Listed here are 11 point defects in crystals that contain oxygen with their maximum atomic spin moment and distance to the site's neighbours. All values were calculated with LDA in SIESTA 5.4.2.

```json
[
  {"crystal": "SiO2", "crystal structure": "rutile", "defect": "6.25% N", "max. spin moment of an atom (μB)": 0.71, "mean distance to neighbours (Å)": 1.787},
  {"crystal": "ZnIn4CdO8", "crystal structure": "F-43m", "defect": "6.25% N", "max. spin moment of an atom (μB)": 0.51, "mean distance to neighbours (Å)": 2.150},
  {"crystal": "Al3InO6", "crystal structure": "R3", "defect": "8.33% N", "max. spin moment of an atom (μB)": 0.60, "mean distance to neighbours (Å)": 2.000},
  {"crystal": "Mg7ZnO8", "crystal structure": "Cmmm", "defect": "7.14% Au", "max. spin moment of an atom (μB)": 0.47, "mean distance to neighbours (Å)": 2.264},
  {"crystal": "WMoO6", "crystal structure": "P4mm", "defect": "8.33% N", "max. spin moment of an atom (μB)": 0.49, "mean distance to neighbours (Å)": 1.813},
  {"crystal": "Ba2ZrSnO6", "crystal structure": "P4/mmm", "defect": "8.33% N", "max. spin moment of an atom (μB)": 0.75, "mean distance to neighbours (Å)": 2.081},
  {"crystal": "BaMoO4", "crystal structure": "I4_1/a", "defect": "Na-doped, cell of 24 atoms", "max. spin moment of an atom (μB)": 0.09, "mean distance to neighbours (Å)": 2.602},
  {"crystal": "TiNbSbO6", "crystal structure": "P-1", "defect": "8.33% N", "max. spin moment of an atom (μB)": 0.68, "mean distance to neighbours (Å)": 2.042},
  {"crystal": "Ta2O5", "crystal structure": "C2/c", "defect": "5% N", "max. spin moment of an atom (μB)": 0.63, "mean distance to neighbours (Å)": 1.943},
  {"crystal": "MoO3", "crystal structure": "–", "defect": "4.17% P, sheet", "max. spin moment of an atom (μB)": 0.66, "mean distance to neighbours (Å)": 2.207},
  {"crystal": "VClO", "crystal structure": "–", "defect": "12.5% Se, sheet", "max. spin moment of an atom (μB)": 1.85, "mean distance to neighbours (Å)": 2.335}
]
```

Among these crystals, the largest distance to the site's neighbours belongs to Na-doped BaMoO4, at 2.602 Å, and the smallest to SiO2 with 6.25% N, at 1.787 Å. The distance to the site's neighbours and the maximum atomic spin moment show no clear relation in this table.